**Results for crystals that contain sulfur: minimum direct gaps**

This table collects 6 crystals that contain sulfur. Their minimum direct gaps were calculated with VASP at the M06-SX level. We started from structures that had been relaxed with HSE06. The mean atomic mass column needs no calculation of its own, since the formula fixes it.

<table>
<tr><th>crystal</th><th>structure</th><th>minimum direct gap (eV)</th><th>mean atomic mass (u)</th></tr>
<tr><td>ZnS</td><td>R3m</td><td>3.46</td><td>48.7</td></tr>
<tr><td>Cd5HgSe2S4</td><td>P3m1</td><td>1.38</td><td>87.4</td></tr>
<tr><td>NaAlHg2S4</td><td>I-42m</td><td>2.30</td><td>72.4</td></tr>
<tr><td>HgPb5Se2S4</td><td>P-6m2</td><td>1.93</td><td>126.9</td></tr>
<tr><td>AlAuHg2S4</td><td>I-42m</td><td>1.18</td><td>94.2</td></tr>
<tr><td>AlAgHg2S4</td><td>I-42m</td><td>1.80</td><td>83.0</td></tr>
</table>

Crystals with a larger minimum direct gap tend to have a lower mean atomic mass, though not in every case. The trend does not hold for HgPb5Se2S4 and Cd5HgSe2S4. HgPb5Se2S4 has a larger minimum direct gap than Cd5HgSe2S4 (1.93 eV and 1.38 eV). Its mean atomic mass of 126.9 u is still higher than the 87.4 u of Cd5HgSe2S4. At the upper end of the minimum direct gap range is ZnS, with 3.46 eV. At the lower end is AlAuHg2S4, with 1.18 eV.